## Computed elastic constant C33, mean nearest-neighbour distance and elastic constant C44 of crystals of four elements

We calculated the elastic constant C33, mean nearest-neighbour distance and elastic constant C44 of 11 crystals of four elements. The method was LDA, and the program was CP2K. The results are in the table.

| crystal | structure | C33 (GPa) | mean nearest-neighbour distance (Å) | C44 (GPa) |
|---|---|---|---|---|
| GaB3P2N2 | P-6m2 | 31.7 | 1.7633 | 9 |
| AlBAsN | P-6m2 | 34.3 | 1.8599 | 9 |
| Cs2CdS2O6 | R-3m | 48.5 | 1.8913 | 21 |
| ScGaIn2O6 | R3 | 252.7 | 2.0173 | 72 |
| TiVCN | P4/mmm | 751.2 | 2.0544 | 209 |
| ZrTiCo2P2 | P-4m2 | 346.7 | 2.3596 | 100 |
| Ga4SbAsP2 | P-42m | 120.1 | 2.4085 | 57 |
| Mo2TeSeS2 | R3m | 59.6 | 2.4677 | 20 |
| CdHgTeS | P3m1 | 86.6 | 2.5932 | 12 |
| ScAsTe2Se | R3m | 75.4 | 2.7592 | 41 |
| CdPb2Te2S | P-3m1 | 76.5 | 2.9541 | 29 |

A higher elastic constant C33 generally went with a higher elastic constant C44. This was a tendency, not a strict rule. An exception appeared with CdHgTeS. Its elastic constant C33 of 86.6 GPa exceeded the 48.5 GPa of Cs2CdS2O6. Its elastic constant C44 of 12 GPa was nonetheless lower than that of Cs2CdS2O6, which was 21 GPa.